## Table of formation energy, density and mean nearest-neighbour distance for crystals of space group Amm2 that contain carbon

The values of formation energy, density and mean nearest-neighbour distance shown here for 10 crystals of space group Amm2 that contain carbon come from PBEsol calculations carried out in Quantum ESPRESSO. The mean atomic mass is not a calculated result. It follows directly from the chemical formula.

| crystal | formation energy (eV/atom) | density (g/cm³) | mean nearest-neighbour distance (Å) | mean atomic mass (u) |
|---|---|---|---|---|
| CsBC7 | -0.1341 | 2.90 | 1.6375 | 25 |
| SnH5CI3N2 | -0.4616 | 3.68 | 1.7002 | 45 |
| Li4SiPCN3 | -0.3560 | 1.44 | 1.7171 | 14 |
| V3B2C | -0.3319 | 5.41 | 1.8681 | 31 |
| Mo3B2C | -0.0922 | 8.27 | 1.8948 | 54 |
| Al8SiCS2N4 | -0.7289 | 2.84 | 2.0102 | 24 |
| TaNbVCN2 | -0.9170 | 9.50 | 2.0585 | 61 |
| Ta5NbC3N3 | -0.8121 | 12.86 | 2.0984 | 90 |
| Na4Au2CS | -0.1047 | 5.69 | 2.4390 | 66 |
| Na4Au2SeC | -0.0826 | 5.93 | 2.4870 | 72 |

In this set, CsBC7 has the smallest mean nearest-neighbour distance, at 1.6375 Å, and Na4Au2SeC the largest mean nearest-neighbour distance, at 2.4870 Å. The mean nearest-neighbour distance and the mean atomic mass go roughly together in this table, in that a larger mean nearest-neighbour distance usually comes with a higher mean atomic mass. This does not hold for Al8SiCS2N4 and SnH5CI3N2. The mean nearest-neighbour distance of Al8SiCS2N4 is larger (2.0102 Å against 1.7002 Å), but its mean atomic mass of 24 u is lower than the 45 u of SnH5CI3N2.